### Data memo: elastic constant C44, shear modulus and density of crystals that contain indium

The table lists the elastic constant C44, shear modulus and density of 11 crystals that contain indium, calculated with SevenNet-l3i5 in SevenNet. Mean atomic mass is derived from the formula, not from the calculations.

```
crystal      structure  C44 (GPa)  shear modulus (GPa)  density (g/cm³)  mean atomic mass (u)
In2NiPdSn4       P-3m1         15                   12             7.52                 108.7
YInP2           P4/mmm         18                   29             4.97                  66.4
Al5In2Sb7        I-4m2         18                   15             4.51                  86.9
Ga2InAs3        P6_3mc         24                   26             5.14                  79.8
Al3In2As3P2        R3m         27                   32             4.01                  59.7
In3As2P          I-4m2         30                   25             5.08                  87.5
LaIn3B4O12         R32         32                   31             5.00                  35.9
ScZn4InO7     P6_3/mmc         42                   47             5.29                  41.0
ScZn2InO5     P6_3/mmc         44                   48             5.25                  41.2
GaIn3N4          P-43m         84                   56             6.54                  58.8
YScIn2N4        I4/mmm         87                   90             6.62                  52.4
```

YScIn2N4 has the highest shear modulus in the table, 90 GPa, and In2NiPdSn4 the lowest, 12 GPa. As a rule, the shear modulus is higher for the crystals whose elastic constant C44 is higher. In3As2P departs from the tendency relative to YInP2: a higher elastic constant C44 (30 GPa against 18 GPa) with a lower shear modulus (25 GPa against 29 GPa). The 3 crystals that contain scandium have a mean shear modulus of 62 GPa. The others average 28 GPa.